## Crystals of space group Pm: calculated minimum direct gaps

The table lists the minimum direct gaps of 11 crystals of space group Pm, as calculated with PBE in Quantum ESPRESSO 7.5. The structures entering these calculations were taken from an earlier relaxation with PBEsol. The mean atomic mass is not a result of the calculations, but follows directly from the formula.

| crystal | minimum direct gap (eV) | mean atomic mass (u) |
|---|---|---|
| Si5GeN8 | 4.25 | 23 |
| Al2GaN3 | 3.17 | 28 |
| LaYH2O4 | 4.16 | 37 |
| CdSnH2O4 | 1.16 | 37 |
| HfSi2SnO8 | 2.46 | 40 |
| Ba2Sc4ZrHfO12 | 3.68 | 46 |
| TaNbO5 | 2.48 | 51 |
| Hf2SiSnO8 | 2.86 | 53 |
| Al2In4SbP5 | 0.32 | 66 |
| Na2Sb2TeSe3 | 1.02 | 82 |
| Cd3HgSeS3 | 0.43 | 89 |

The minimum direct gap ranges from 0.32 eV for Al2In4SbP5 to 4.25 eV for Si5GeN8. On the whole, a larger minimum direct gap goes together with a lower mean atomic mass in this table. One exception concerns Hf2SiSnO8 and CdSnH2O4. The minimum direct gap is larger for Hf2SiSnO8 (2.86 eV) than for CdSnH2O4 (1.16 eV), while the mean atomic mass of Hf2SiSnO8, at 53 u, is higher than that of CdSnH2O4, at 37 u.